Listed here are 7 crystals that contain silicon with their effective hole mass, shear modulus and effective electron mass. The values were calculated with r2SCAN, using VASP.

```
crystal          structure  hole mass (mₑ)  shear modulus (GPa)  electron mass (mₑ)
SiSn2N4             spinel             0.6                159.3                 0.2
SnSiO4             P-42_1m             1.5                142.3                 0.3
AlIn2Si3C3N3          P31m             0.5                121.3                 0.3
HfPtSi        half-Heusler             0.4                 74.5                 1.1
SiGe                 P-3m1             0.2                 62.9                 0.2
Mg8Si3Ge             Pm-3m             0.2                 50.8                 0.2
MgSiP2               I-42d             0.4                 38.4                 0.3
```

A larger effective hole mass generally goes with a higher shear modulus in this table, with some exceptions. The tendency does not hold for MgSiP2 and SiGe. With an effective hole mass of 0.4 mₑ, MgSiP2 exceeds SiGe (0.2 mₑ), while its shear modulus of 38.4 GPa is lower than the 62.9 GPa of SiGe. The shear modulus is highest for SiSn2N4 and lowest for MgSiP2, the two values being 159.3 GPa and 38.4 GPa.